### Computed formation energies across crystals that contain tin

The table lists formation energies for 13 crystals that contain tin, calculated with r2SCAN in GPAW 26.7.0. The mean atomic mass is not a calculated result. It follows from the formula.

```
crystal      structure  mean atomic mass (u)  formation energy (eV/atom)
Si6GeSn3C2          Cm                    52                        0.39
Si22SnC             P1                    31                        0.07
Si14GeSn            Cm                    37                        0.04
MgSnPb            Fmmm                   117                        0.01
CuAu3Sn2Sb2         P2                   142                       -0.04
CuAu2Sn3      P6_3/mmc                   136                       -0.11
In4Au4SnSb3       Amm2                   144                       -0.12
TiSn3Te8          R-3m                   119                       -0.27
CaCuAuSn2         P2/m                   108                       -0.42
Pt6SiGeSn          P-6                   154                       -0.46
CuSn2O3           Cmm2                    58                       -1.05
SnSiO4         P-42_1m                    35                       -2.23
Si2GeSnO8           P1                    31                       -2.25
```

The highest formation energy belongs to Si6GeSn3C2 (0.39 eV/atom), the lowest to Si2GeSnO8 (-2.25 eV/atom). No clear trend links mean atomic mass to formation energy in this table. Of the crystals listed, 3 contain oxygen. Their mean formation energy is -1.84 eV/atom, that of the others -0.09 eV/atom.